For this comparison I took 10 crystals of three elements and calculated their volume per atom and density with PET-MAD-S 1.6+D3(BJ), using UPET 0.3.1. No calculation lies behind the mean atomic mass. The formula fixes it.

| crystal | mean atomic mass (u) | volume per atom (Å³) | density (g/cm³) |
|---|---|---|---|
| Al3InP4 (R3m) | 40.0 | 21.5 | 3.09 |
| ScAlN2 (P4/mmm) | 25.0 | 9.8 | 4.22 |
| Ga5As3P2 (Imm2) | 63.5 | 21.4 | 4.93 |
| Mo2SeS3 (C2/m) | 61.2 | 18.6 | 5.46 |
| ScGaN2 (P4/mmm) | 35.7 | 10.4 | 5.70 |
| Pt3SnS8 (P-3m1) | 80.0 | 19.7 | 6.76 |
| CdSnO2 (P4/nmm) | 65.8 | 15.9 | 6.86 |
| CdHg4S5 (I-4m2) | 107.5 | 25.6 | 6.98 |
| Hf3Si3N8 (C2) | 52.3 | 11.5 | 7.54 |
| Bi2S2O (P4/nmm) | 99.6 | 21.6 | 7.64 |

I see a general tendency for the mean atomic mass to be higher when the volume per atom is larger. It is a tendency, not a law. The rule does not hold for Al3InP4 compared with CdSnO2. Its volume per atom is larger (21.5 Å³ versus 15.9 Å³), but its mean atomic mass is lower (40.0 u versus 65.8 u).